The table lists ionisation energy and surface energy for 15 films that contain lead, calculated with PBEsol in GPAW.

```json
[
  {"crystal": "PbCO3(010)", "crystal structure": "Pnma", "film": "7.7 Å", "ionisation energy (eV)": 6.854, "surface energy (J/m²)": 0.387},
  {"crystal": "Si5Pb(11-20)", "crystal structure": "P3m1", "film": "8.0 Å", "ionisation energy (eV)": 4.862, "surface energy (J/m²)": 1.062},
  {"crystal": "SnPbTeSe(11-20)", "crystal structure": "R3m", "film": "8.7 Å", "ionisation energy (eV)": 4.609, "surface energy (J/m²)": 0.323},
  {"crystal": "Pb3TeSe2(010)", "crystal structure": "P2_1/m", "film": "6.6 Å", "ionisation energy (eV)": 4.575, "surface energy (J/m²)": 0.486},
  {"crystal": "SnPbTe2(11-20)", "crystal structure": "R-3m", "film": "4.5 Å", "ionisation energy (eV)": 4.544, "surface energy (J/m²)": 0.259},
  {"crystal": "SnPbSeS(11-20)", "crystal structure": "R3m", "film": "8.4 Å", "ionisation energy (eV)": 4.499, "surface energy (J/m²)": 0.299},
  {"crystal": "PbTe(100)", "crystal structure": "NiAs type", "film": "8.9 Å", "ionisation energy (eV)": 4.494, "surface energy (J/m²)": 0.314},
  {"crystal": "GeSn2Pb(11-20)", "crystal structure": "P3m1", "film": "4.5 Å", "ionisation energy (eV)": 4.425, "surface energy (J/m²)": 0.486},
  {"crystal": "PbS(001)", "crystal structure": "rock salt", "film": "8.9 Å", "ionisation energy (eV)": 4.415, "surface energy (J/m²)": 0.306},
  {"crystal": "CdPbS2(10-10)", "crystal structure": "R-3m", "film": "3.5 Å", "ionisation energy (eV)": 4.382, "surface energy (J/m²)": 0.509},
  {"crystal": "Pb2SeS(110)", "crystal structure": "P4/mmm", "film": "9.0 Å", "ionisation energy (eV)": 4.351, "surface energy (J/m²)": 0.290},
  {"crystal": "Pb4TeSe2S(100)", "crystal structure": "I4/mmm", "film": "6.2 Å", "ionisation energy (eV)": 4.267, "surface energy (J/m²)": 0.235},
  {"crystal": "BaPbS2(11-20)", "crystal structure": "R-3m", "film": "4.3 Å", "ionisation energy (eV)": 4.251, "surface energy (J/m²)": 0.352},
  {"crystal": "SnPb3Te2Se2(100)", "crystal structure": "C2/m", "film": "14.4 Å", "ionisation energy (eV)": 3.984, "surface energy (J/m²)": 0.378},
  {"crystal": "YPbPS(110)", "crystal structure": "P4/mmm", "film": "5.7 Å", "ionisation energy (eV)": 3.254, "surface energy (J/m²)": 0.549}
]
```

In this table, ionisation energy does not follow surface energy in any clear way. The highest ionisation energy belongs to PbCO3(010), at 6.854 eV. The lowest belongs to YPbPS(110), at 3.254 eV.